**Volume per atom and density of crystals that contain silicon**

Calculated values of volume per atom and density for 10 crystals that contain silicon follow. Method: PBEsol+D4, program: the unnamed code. Unlike the other columns, mean atomic mass follows directly from the formula.

<table>
<tr><th>crystal</th><th>structure</th><th>volume per atom (Å³)</th><th>density (g/cm³)</th><th>mean atomic mass (u)</th></tr>
<tr><td>SiC</td><td>P6_3mc</td><td>10.2</td><td>3.26</td><td>20.05</td></tr>
<tr><td>SiC</td><td>wurtzite</td><td>10.2</td><td>3.25</td><td>20.05</td></tr>
<tr><td>Ni2Si</td><td>P6_3/mmc</td><td>10.4</td><td>7.72</td><td>48.49</td></tr>
<tr><td>NiSi2</td><td>fluorite</td><td>12.8</td><td>4.95</td><td>38.29</td></tr>
<tr><td>MoSi2</td><td>P6_222</td><td>13.0</td><td>6.47</td><td>50.71</td></tr>
<tr><td>MoSi2</td><td>I4/mmm</td><td>13.1</td><td>6.45</td><td>50.71</td></tr>
<tr><td>SiF</td><td>CsCl type</td><td>13.6</td><td>2.87</td><td>23.54</td></tr>
<tr><td>TaSi2</td><td>P6_222</td><td>14.1</td><td>9.30</td><td>79.04</td></tr>
<tr><td>Ta2Si</td><td>I4/mcm</td><td>15.7</td><td>13.77</td><td>129.99</td></tr>
<tr><td>Hf2Si</td><td>I4/mcm</td><td>18.0</td><td>11.85</td><td>128.35</td></tr>
</table>

Ta2Si has the highest density in the table, 13.77 g/cm³, and SiF the lowest, 2.87 g/cm³. As a rule, the entries with higher densities also show higher mean atomic masses. SiC (P6_3mc) and SiF go against this: SiC (P6_3mc) has the higher density (3.26 g/cm³ against 2.87 g/cm³), yet its mean atomic mass is lower, 20.05 u against 23.54 u. SiF is less dense than SiC (P6_3mc) despite its heavier atoms, because each atom takes up more room: 13.6 Å³ compared with 10.2 Å³. With density equal to mean atomic mass over volume per atom, that fully accounts for the result.